Calculated minimum direct gaps of crystals of four elements

Listed below are 11 crystals of four elements with their minimum direct gaps. These are calculated values, obtained with HSEsol in VASP. The calculations used crystal structures that had previously been relaxed with PBE. Unlike the other columns, the mean atomic mass is taken from the formula rather than from the calculations.

```
crystal      structure  minimum direct gap (eV)  mean atomic mass (u)
CuAuHgI4          P222                     1.31                   138
Cs2SnPbI6         P4/m                     1.53                   135
GePb3TeSe3          Cm                     0.54                   132
CdPbTeSe          P3m1                     1.60                   132
SnPb4SeS4         I4mm                     0.64                   115
Cs4TaBiCl12      P-3m1                     2.37                    75
HfTi2Pb3O9       P-3m1                     3.50                    69
Ba2TiSnO6         Amm2                     3.86                    54
BaTi2PbO6         Pmm2                     3.95                    54
Ba3Ti2SnO9        Amm2                     3.83                    51
ZrHfGe2O8         Pmmm                     2.50                    45
```

Crystals with a higher mean atomic mass tend, on the whole, to have a smaller minimum direct gap. This does not hold for Ba2TiSnO6 and ZrHfGe2O8. The mean atomic mass of Ba2TiSnO6 is higher, at 54 u against 45 u, but its minimum direct gap is larger, at 3.86 eV against 2.50 eV. A further exception concerns CuAuHgI4 and GePb3TeSe3: CuAuHgI4 has the higher mean atomic mass of the two (138 u against 132 u), yet its minimum direct gap is larger than that of GePb3TeSe3 (1.31 eV against 0.54 eV). Taking separately the 4 crystals that contain titanium, I find a mean minimum direct gap of 3.79 eV, compared with 1.50 eV for the other crystals.